**Point defects in crystals that contain nitrogen: calculated maximum gap near the Fermi level and maximum atomic spin moment**

For 9 point defects in crystals that contain nitrogen, the maximum gap near the Fermi level and maximum atomic spin moment were calculated with mBJ using VASP 6.6.1 and are given below. The crystal structures were relaxed beforehand with PBEsol.

| crystal | crystal structure | defect | max. gap near the Fermi level (eV) | max. spin moment of an atom (μB) |
|---|---|---|---|---|
| Ge3Sn3N8 | R-3m | Sn vacancy, cell of 27 atoms | 0.24 | 0.59 |
| Si4GeSnN8 | Pm | Al-doped, cell of 28 atoms | 3.02 | 0.47 |
| ScAl2GaN4 | Pm | Cd-doped, cell of 32 atoms | 3.19 | 0.37 |
| GaAl3N4 | P-43m | 25% C | 1.59 | 0.34 |
| AlBN2 | Pm | B vacancy, cell of 31 atoms | 2.18 | 0.33 |
| Sc2GaN3 | Immm | C-doped, cell of 30 atoms | 1.28 | 0.32 |
| ScAlN2 | Cm | Cd-doped, +1.5% biaxial strain in the (10-10) plane, cell of 36 atoms | 3.01 | 0.29 |
| ZnGeN2 | R3m | Si-doped, −0.8% biaxial strain in the (0001) plane, cell of 28 atoms | 0.73 | 0.28 |
| Ge3N4 | I-43d | F interstitial, cell of 29 atoms | 2.50 | 0.14 |

Within this set, knowing the maximum atomic spin moment of a crystal says little about its maximum gap near the Fermi level.